**Densities of states near the Fermi level across crystals that contain tin**

We calculated the densities of states near the Fermi level of 10 crystals that contain tin. The method was LDA (VWN), and the runs were done in FLEUR. The structures were relaxed beforehand. That was done with PBEsol. The mean atomic mass needs no calculation of this kind. You can read it off the formula.

| crystal | structure | DOS within 0.2 eV of the Fermi level (states/eV per atom) | mean atomic mass (u) |
|---|---|---|---|
| Mn3Fe3Sn2 | P4mm | 0.769 | 71.22 |
| SrTiSi2Sn2 | Amm2 | 0.708 | 71.51 |
| Ni2CuSn | Heusler | 0.528 | 74.91 |
| SnSb | rock salt | 0.451 | 120.23 |
| SnSb | I4mm | 0.353 | 120.23 |
| LiSnBi | half-Heusler | 0.353 | 111.54 |
| CuAu3Sn4 | P2/m | 0.332 | 141.16 |
| AgAu2Sn | Cmcm | 0.302 | 155.13 |
| AgAuSn | I4mm | 0.265 | 141.18 |
| Cu3Ag3Sn2 | Pm | 0.255 | 93.96 |

- The density of states near the Fermi level and the mean atomic mass tend to go opposite ways. A higher density of states near the Fermi level usually comes with a lower mean atomic mass. There can be exceptions.
- CuAu3Sn4 and Cu3Ag3Sn2 break the pattern. The density of states near the Fermi level of CuAu3Sn4 is higher: 0.332 states/eV per atom against 0.255 states/eV per atom. But its mean atomic mass is higher: 141.16 u against 93.96 u.
- Group the crystals. The 3 that contain silver have a mean density of states near the Fermi level of 0.274 states/eV per atom. The remaining ones have a mean of 0.499 states/eV per atom.